The work function and surface energy of films that contain molybdenum

Below are 6 films that contain molybdenum with their work function and surface energy. Every value comes from a PBEsol calculation in SIESTA.

| crystal | crystal structure | film | work function (eV) | surface energy (J/m²) |
|---|---|---|---|---|
| MoB(110) | I4_1/amd | 4.4 Å | 4.8 | 3.17 |
| WMo3(110) | P4/mmm | 8.9 Å | 4.5 | 3.36 |
| W2MoSi6(001) | C222 | 6.6 Å | 4.3 | 2.44 |
| TiCo2MoSi2(010) | Pmc2_1 | 13.8 Å | 3.7 | 3.32 |
| KAgMo2C2(11-20) | P-6m2 | 9.3 Å | 2.4 | 1.10 |
| Ba2MoO4(001) | I4/mmm | 13.5 Å | 0.6 | 0.57 |

Of all entries, WMo3(110) shows the highest surface energy and Ba2MoO4(001) the lowest surface energy. Crystals with a larger work function mostly have a higher surface energy as well. Compare MoB(110) with WMo3(110): a larger work function for MoB(110) (4.8 eV against 4.5 eV) comes with a lower surface energy (3.17 J/m² against 3.36 J/m²).